Calculated values of band gap and mean nearest-neighbour distance are reported here for 10 crystals of space group P-43m. They were obtained with VASP at the r2SCAN+rVV10 level.

```
crystal   band gap (eV)  mean nearest-neighbour distance (Å)
LuSc3N4             2.6                                 2.13
LaSc3N4             2.4                                 2.16
SiBr4               3.9                                 2.20
Y4MgP4O             0.4                                 2.30
Zn4TeS3             1.7                                 2.38
La4MgP4O            0.5                                 2.41
Zn4Te3S             1.5                                 2.48
Ga4Sb3P             0.2                                 2.50
Hg4SeS3             0.0                                 2.58
ZnCd3Te4            1.3                                 2.72
```

Crystals with a larger mean nearest-neighbour distance generally have a smaller band gap, although the trend is not without exceptions. The trend does not hold for Zn4Te3S and Y4MgP4O. The mean nearest-neighbour distance is larger for Zn4Te3S (2.48 Å) than for Y4MgP4O (2.30 Å), but the band gap of Zn4Te3S, 1.5 eV, is larger than the 0.4 eV of Y4MgP4O. A mean band gap of 0.4 eV is found for the 3 crystals that contain phosphorus, and a mean of 1.9 eV for all others.